## Calculated mean nearest-neighbour distance and electron affinity for films with (001) faces

This table collects calculated values for 16 films with (001) faces. The properties shown are mean nearest-neighbour distance and electron affinity, and every value comes from r2SCAN calculations in the unnamed code.

<table>
<tr><th>crystal</th><th>crystal structure</th><th>film</th><th>mean nearest-neighbour distance (Å)</th><th>electron affinity (eV)</th></tr>
<tr><td>InCl(001)</td><td>Cmcm</td><td>6.8 Å</td><td>2.7780</td><td>3.08</td></tr>
<tr><td>Sr2NF(001)</td><td>Fd-3m</td><td>13.2 Å</td><td>2.5575</td><td>1.33</td></tr>
<tr><td>ZnSb(001)</td><td>Pbca</td><td>4.0 Å</td><td>2.5151</td><td>3.58</td></tr>
<tr><td>YSc2N3(001)</td><td>Immm</td><td>19.5 Å</td><td>2.2157</td><td>3.48</td></tr>
<tr><td>HfO2(001)</td><td>P2_1/c</td><td>13.2 Å</td><td>2.0210</td><td>3.09</td></tr>
<tr><td>Zr3HfO8(001)</td><td>Immm</td><td>6.9 Å</td><td>1.9974</td><td>3.41</td></tr>
<tr><td>In2MoO6(001)</td><td>P4_2/mnm</td><td>19.3 Å</td><td>1.9617</td><td>3.35</td></tr>
<tr><td>AgIO4(001)</td><td>I4_1/a</td><td>11.7 Å</td><td>1.9041</td><td>6.69</td></tr>
<tr><td>NbGaO4(001)</td><td>P2/c</td><td>12.4 Å</td><td>1.8950</td><td>4.03</td></tr>
<tr><td>LiCu2F5(001)</td><td>Cmcm</td><td>14.6 Å</td><td>1.8738</td><td>6.91</td></tr>
<tr><td>ZnGeO3(001)</td><td>Pnma</td><td>5.0 Å</td><td>1.8516</td><td>4.75</td></tr>
<tr><td>TiO2(001)</td><td>Pnma</td><td>18.0 Å</td><td>1.8286</td><td>3.81</td></tr>
<tr><td>RuWO4(001)</td><td>P-42_1m</td><td>5.7 Å</td><td>1.8285</td><td>4.90</td></tr>
<tr><td>GeO2(001)</td><td>rutile</td><td>5.8 Å</td><td>1.7875</td><td>5.42</td></tr>
<tr><td>SiO2(001)</td><td>rutile</td><td>8.1 Å</td><td>1.6869</td><td>3.66</td></tr>
<tr><td>CaC2(001)</td><td>I4/mmm</td><td>6.3 Å</td><td>1.6744</td><td>3.61</td></tr>
</table>

Comparing any two crystals in the table, the one with the larger mean nearest-neighbour distance will usually have the smaller electron affinity. This is a general pattern rather than a rule without exceptions. We can see an exception when we compare AgIO4(001) with CaC2(001). AgIO4(001) has the larger mean nearest-neighbour distance (1.9041 Å against 1.6744 Å), and yet its electron affinity of 6.69 eV is larger than the 3.61 eV of CaC2(001). Likewise, LiCu2F5(001) and SiO2(001) do not fit the tendency. The mean nearest-neighbour distance of LiCu2F5(001) (1.8738 Å) is larger than that of SiO2(001) (1.6869 Å), while the electron affinity of LiCu2F5(001) (6.91 eV) is larger than the electron affinity of SiO2(001) (3.66 eV). For Sr2NF(001) the mean nearest-neighbour distance is 2.5575 Å, and for ZnSb(001) it is 2.5151 Å, which is very close. The electron affinity of the two is not close at all: 1.33 eV compared with 3.58 eV.